Below are 13 crystals of two elements with their density of states near the Fermi level, degree of spin polarisation near the Fermi level and maximum atomic spin moment. The values come from MS-B86bl calculations in VASP.

```
crystal	structure	DOS within 0.2 eV of the Fermi level (states/eV per atom)	degree of spin polarisation (%)	max. spin moment of an atom (μB)
MnCo	CsCl type	0.7	81.92	3.0
Co3Pt	Cu3Au type	0.7	62.09	2.0
V2O3	R-3c	0.4	100.00	1.9
VCo	CsCl type	0.6	62.52	1.4
ZrCo	CsCl type	0.6	53.22	1.4
NbFe3	Cu3Au type	0.7	36.73	1.0
TaFe3	Cu3Au type	0.6	39.23	1.0
CoSi	CsCl type	0.5	65.11	0.9
NiAu	R-3m	0.8	62.07	0.9
Fe3Mo	Cu3Au type	0.7	30.97	0.8
TiCu7	Fm-3m	0.7	56.75	0.7
TiN	WC type	0.5	41.19	0.6
Ti3Cu4	I4/mmm	0.4	6.25	0.4
```

Where the degree of spin polarisation near the Fermi level is higher, the maximum atomic spin moment is mostly larger too. The tendency does not hold for CoSi and ZrCo. Although CoSi has the higher degree of spin polarisation near the Fermi level of the two (65.11 %, 53.22 %), its maximum atomic spin moment of 0.9 μB is smaller than the 1.4 μB of ZrCo.

Likewise, TiCu7 and NbFe3 do not follow the pattern. TiCu7 has the higher degree of spin polarisation near the Fermi level, 56.75 % against 36.73 %. Its maximum atomic spin moment, however, is smaller than the one obtained for NbFe3: 0.7 μB compared with 1.0 μB. Compare Co3Pt and NiAu: the degree of spin polarisation near the Fermi level is 62.09 % and 62.07 %, practically the same, but the maximum atomic spin moment is 2.0 μB and 0.9 μB.